## A table of band gaps for crystals of space group P-3m1

We calculated the band gaps of 8 crystals of space group P-3m1 with HSE06@PBE, using GPAW. The results are shown in the table below. Before these calculations, the crystal structures had been relaxed with PBEsol. Unlike the other columns, the mean atomic mass needs no calculation of this kind. We can work it out from the formula alone.

```
crystal	mean atomic mass (u)	band gap (eV)
SiGe5	65	0.854
Sr2GeTe3	105	1.424
K2PtC2	59	1.634
Rb2PtC2	78	1.886
Cs2PtC2	97	1.973
CaMg2P2	30	2.142
YIn2BiO6	62	2.257
LaLuO3	72	5.415
```

If we compare the mean atomic mass with the band gap, no clear pattern appears. Knowing one of them here does not tell us much about the other.